## Crystals of three elements: density and density of states near the Fermi level

This brief covers 7 crystals of three elements. Their density and density of states near the Fermi level were calculated with PBE, run in VASP 6.6.1. The mean atomic mass is fixed by the formula and does not depend on the calculations.

```
crystal	structure	density (g/cm³)	mean atomic mass (u)	DOS within 0.2 eV of the Fermi level (states/eV per atom)
CoRu2Si6	P-3m1	5.53	47.73	0.43
MnZnO2	I4_1/amd	5.89	38.08	0.08
ZrV4N5	R-3m	6.45	36.50	0.71
Nb2CN	P-3m1	8.03	52.96	0.43
HfNiSi2	P4/mmm	8.49	73.34	0.48
TiNbMo4	P2/m	9.00	87.43	0.78
HfNbC2	Pmmn	10.35	73.85	0.31
```

The density of HfNbC2 is the highest in the table, at 10.35 g/cm³, and that of CoRu2Si6 the lowest, at 5.53 g/cm³. On the whole, the mean atomic mass rises with the density.

ZrV4N5 and CoRu2Si6 run against this: ZrV4N5 has the higher density (6.45 g/cm³ against 5.53 g/cm³), yet its mean atomic mass is lower, 36.50 u against 47.73 u. Volume per atom explains it: 14.34 Å³ for CoRu2Si6 against 9.40 Å³ for ZrV4N5. As density is mean atomic mass divided by that volume, this outweighs the heavier atoms of CoRu2Si6.

Densities calculated with PBE are usually a little low, because its volumes are slightly larger than measured.